Here we look at 20 elemental crystals. Their shear modulus, bulk modulus, volume per atom and Poisson's ratio, given in the table, come from calculations with CHGNet 0.3.0 carried out in the chgnet package.

```
crystal  structure  shear modulus (GPa)  bulk modulus (GPa)  volume per atom (Å³)  Poisson's ratio
Ac             fcc                    4               24.55                45.448             0.42
Y              fcc                    8               39.50                32.926             0.40
Sc             fcc                   11               46.10                24.654             0.39
Zr             hcp                    9               93.82                23.453             0.45
Zr             fcc                    8               95.75                23.417             0.46
Se           Pm-3m                   12               90.29                21.821             0.44
Si         diamond                   42               70.24                20.359             0.25
Ag             fcc                   17               73.84                17.985             0.39
Ti          P6/mmm                    4               66.93                17.379             0.47
Al             fcc                    9               51.23                16.525             0.41
W              bcc                   54              264.45                16.160             0.41
Pt            R-3m                   25              228.44                15.719             0.45
Pt             hcp                   24              224.78                15.718             0.45
Rh             fcc                   56              226.94                14.231             0.39
V              bcc                   47              161.20                13.451             0.37
Cu             fcc                   31              170.88                11.829             0.41
Co             hcp                   34              101.01                10.896             0.35
Co             fcc                   46              120.90                10.761             0.33
Ni             fcc                   69              216.05                10.750             0.36
C          diamond                  246              317.76                 5.700             0.19
```

The bulk modulus is highest for C, at 317.76 GPa, and lowest for Ac, at 24.55 GPa. Broadly speaking, the crystals with a higher shear modulus are also those with a higher bulk modulus, though the link is a tendency rather than a rule. V and Pt (R-3m) go against this tendency. V has the higher shear modulus (47 GPa against 25 GPa), yet its bulk modulus is lower: 161.20 GPa against 228.44 GPa.